The following data cover 14 crystals of space group Pm. Their minimum direct gap, static permittivity and electronic permittivity were calculated with PBEsol, using the unnamed code.

| crystal | minimum direct gap (eV) | static relative permittivity | electronic relative permittivity |
|---|---|---|---|
| Mg4TeSe2S | 1.93 | 7.7 | 4.929 |
| Al5In3N8 | 1.59 | 10.3 | 5.696 |
| Si3Ge2PbN8 | 1.36 | 13.7 | 5.884 |
| ZrSi7C8 | 1.73 | 13.5 | 9.094 |
| Mg4TeS3 | 2.04 | 7.6 | 4.666 |
| ScAl2GaN4 | 3.32 | 10.6 | 5.577 |
| Si3Ge3N8 | 3.30 | 9.1 | 4.712 |
| Mg4Te3Se | 2.00 | 8.0 | 5.463 |
| Al5Ga3N8 | 3.16 | 9.3 | 5.016 |
| MgZnCd2S4 | 1.65 | 8.6 | 5.567 |
| In4SeS3 | 1.34 | 19.9 | 11.345 |
| Si7SnC8 | 1.49 | 11.1 | 7.566 |
| ZrSi4GeN8 | 2.64 | 10.4 | 5.152 |
| ZrSi3Ge2N8 | 2.54 | 10.6 | 5.332 |

Crystals with a higher electronic permittivity tend to have a smaller minimum direct gap. The tendency does not hold for ScAl2GaN4 and Mg4TeSe2S. Here the crystal with the higher electronic permittivity, ScAl2GaN4 (5.577 against 4.929), has the larger minimum direct gap (3.32 eV against 1.93 eV). For the 7 crystals that contain nitrogen, the minimum direct gap averages 2.56 eV. The remaining entries average 1.74 eV.